Consider the 6 point defects in crystals that contain sulfur in the table below, whose maximum shift of a host atom, gap between filled and empty levels and defect formation energy have been obtained from PBEsol calculations run in the unnamed plane-wave code.

| crystal | crystal structure | defect | max. shift of a host atom (Å) | gap between filled and empty levels (eV) | defect formation energy (eV) |
|---|---|---|---|---|---|
| CdHg4S5 | I-4m2 | S vacancy (site 3 of 3), cell of 29 atoms | 0.865 | 0.722 | 1.954 |
| GaInS2 | Pmn2_1 | S vacancy (next to 1 Ga and 2 In), cell of 31 atoms | 0.382 | 0.679 | 2.232 |
| Zn2Cd5Se6S | R3m | Cd-on-Zn antisite (site 2 of 2), cell of 42 atoms | 0.157 | 0.576 | 0.055 |
| ZnCu2GeS4 | I-42m | Cu interstitial, cell of 33 atoms | 0.145 | 0.000 | 1.883 |
| TiSnS4 | Imma | Sn vacancy, cell of 35 atoms | 0.962 | 0.000 | 3.692 |
| Pb3Te2S | I4/mmm | Pb vacancy (next to 4 S and 2 Te), cell of 29 atoms | 0.292 | 0.000 | 1.397 |

As a rule, though not without exceptions, a higher defect formation energy goes together with a larger maximum shift of a host atom in this table. The S vacancy in GaInS2 and the S vacancy in CdHg4S5 go against this tendency. The S vacancy in GaInS2 has the higher defect formation energy (2.232 eV against 1.954 eV), yet its maximum shift of a host atom is smaller: 0.382 Å against 0.865 Å. The defect formation energy ranges from 0.055 eV for the Cd-on-Zn antisite in Zn2Cd5Se6S up to 3.692 eV for the Sn vacancy in TiSnS4. All defects considered here are neutral, and their energies are given for atoms exchanged with the pure elements.